Each of the 7 crystals that contain ruthenium below was calculated with r2SCAN+rVV10 in the unnamed plane-wave code, and the table gives the resulting volume per atom, maximum atomic spin moment and formation energy.

| crystal | structure | volume per atom (Å³) | max. spin moment of an atom (μB) | formation energy (eV/atom) |
|---|---|---|---|---|
| MnRu5Sn6 | C2/m | 19.46 | 3.74 | -0.1076 |
| FeRu5Sn6 | C2/m | 19.30 | 2.98 | -0.0695 |
| CoRu5Sn6 | C2/m | 19.21 | 1.90 | -0.0504 |
| Ba2TaRuO6 | Fm-3m | 13.20 | 0.68 | -2.8194 |
| NiRuGe | P4/nmm | 13.01 | 1.16 | -0.1444 |
| Fe7Ru | Fm-3m | 12.43 | 2.98 | 0.1526 |
| ScRu2BiO6 | R3 | 11.76 | 0.62 | -1.6983 |

The volume per atom and the maximum atomic spin moment tend to go together. A larger volume per atom usually comes with a larger maximum atomic spin moment. Ba2TaRuO6 and Fe7Ru go the other way. Although the volume per atom of Ba2TaRuO6 is larger (13.20 Å³ versus 12.43 Å³), its maximum atomic spin moment of 0.68 μB is smaller than the 2.98 μB found for Fe7Ru.